# Crystals of space group I4_1md, volume per atom and density

Here are calculated volume per atom and density for 11 crystals of space group I4_1md. The calculations were done with PET-OMat-S in UPET. The mean atomic mass needs no calculation and follows directly from each formula.

```
crystal,mean atomic mass (u),volume per atom (Å³),density (g/cm³)
TiSnO4,38.4,11.7,5.46
VMnN,40.0,10.6,6.27
TaCrO4,49.5,11.3,7.27
TaNbO4,56.3,12.2,7.67
WSnO4,61.1,12.5,8.13
CeAlGe,79.9,22.3,5.96
MoAs,85.4,16.4,8.66
LaPtSi,120.7,22.4,8.95
LaInSb,125.2,31.6,6.58
TaAs,127.9,17.6,12.04
LaInPb,153.6,32.4,7.87
```

As a rule, the higher the mean atomic mass, the larger the volume per atom, although the trend is not strict. TaAs does not fit the trend. Compared with LaPtSi, its mean atomic mass is higher (127.9 u against 120.7 u), while its volume per atom is smaller (17.6 Å³ against 22.4 Å³). The 3 crystals that contain lanthanum have a mean volume per atom of 28.8 Å³. The others average 14.3 Å³. Volume per atom ranges from 10.6 Å³ for VMnN up to 32.4 Å³ for LaInPb.